### Calculated work function and mean nearest-neighbour distance for films that contain tungsten

None of the values in this table are measured. The work function and mean nearest-neighbour distance of these 14 films that contain tungsten come from PBE calculations carried out in VASP 6.6.1.

```
crystal,crystal structure,film,work function (eV),mean nearest-neighbour distance (Å)
Nb2WMo2(110),C2/m,8.5 Å,4.12,2.64
TaWMo(110),Fmm2,3.9 Å,4.22,2.52
VWC(100),Pmn2_1,7.4 Å,4.24,2.01
NbW2Si6(100),C2/m,16.0 Å,4.33,2.59
W2MoSi6(100),C2/m,15.7 Å,4.48,2.58
Ni2WMo(001),–,"11 Å, W at the surface",4.49,2.52
W3Mo2(010),Fmmm,4.5 Å,4.55,2.59
WMoN2(100),Pnnm,7.4 Å,4.55,2.11
TaWN2(100),Imm2,7.3 Å,4.56,2.14
TaNbW2(010),–,"9 Å, Nb at the surface",4.64,2.74
NbW2Mo3(010),Cmm2,6.8 Å,4.70,2.71
HfWO4(010),Cmmm,3.5 Å,4.73,2.00
TiWO4(100),Cmmm,13.4 Å,4.79,1.93
Pt3W(100),I4/mmm,7.8 Å,5.37,2.65
```

The mean nearest-neighbour distance runs from 1.93 Å for TiWO4(100) up to 2.74 Å for TaNbW2(010). If you look for a link between mean nearest-neighbour distance and work function in these data, you will not find a clear one. Nb2WMo2(110) and Pt3W(100) have nearly the same mean nearest-neighbour distance, 2.64 Å and 2.65 Å, but clearly different work functions: 4.12 eV and 5.37 eV.